A survey of mean nearest-neighbour distance and shear modulus in crystals that contain platinum

Calculations with MACE-MPA-0 in MACE 0.3.16 supplied the mean nearest-neighbour distance and shear modulus for the 16 crystals that contain platinum listed here. The mean atomic mass is included for reference. It depends only on the formula and not on any calculation.

| crystal | structure | mean nearest-neighbour distance (Å) | mean atomic mass (u) | shear modulus (GPa) |
|---|---|---|---|---|
| Au6PdPt | P4/mmm | 2.9051 | 185 | 32.6 |
| Au6Pt6W3Mo | I4mm | 2.8095 | 187 | 46.8 |
| AlPt3 | Cu3Au type | 2.7740 | 153 | 86.4 |
| MnPtSn | P4_2/mmc | 2.7200 | 123 | 32.3 |
| CuAgPtIr | P3m1 | 2.7106 | 140 | 59.2 |
| Ti4Pt4Sn3Pb | P-43m | 2.6910 | 128 | 44.8 |
| FeCo2Pt3 | P4/mmm | 2.6706 | 126 | 103.3 |
| Fe2NiCuPt4 | Pmma | 2.6590 | 127 | 84.1 |
| Fe3NiPt3Ir | P2/m | 2.6267 | 125 | 100.2 |
| Fe4Ni7Pt5 | P-4m2 | 2.6022 | 101 | 94.1 |
| Al3NiPt | P3m1 | 2.4825 | 67 | 75.2 |
| Pd3PtSi2Ge2 | Pm | 2.4739 | 89 | 50.0 |
| PdPtSiGe | Cm | 2.4670 | 101 | 52.0 |
| Ti3PtSi4 | Pm | 2.4621 | 56 | 45.0 |
| VNiPt | P4/mmm | 2.4181 | 102 | 21.4 |
| Ni3PdPt4Si8 | Pm | 2.3616 | 80 | 70.5 |

The highest shear modulus in the table belongs to FeCo2Pt3 (103.3 GPa), the lowest to VNiPt (21.4 GPa). The shear modulus does not appear to follow the mean atomic mass in any recognisable way here. Similar mean atomic masses of 128 u and 127 u conceal a clear difference in shear modulus between Ti4Pt4Sn3Pb and Fe2NiCuPt4: 44.8 GPa compared with 84.1 GPa.

Not every crystal in this list is known to be obtainable, and calculations of this sort cannot decide the question. A few exist only on paper.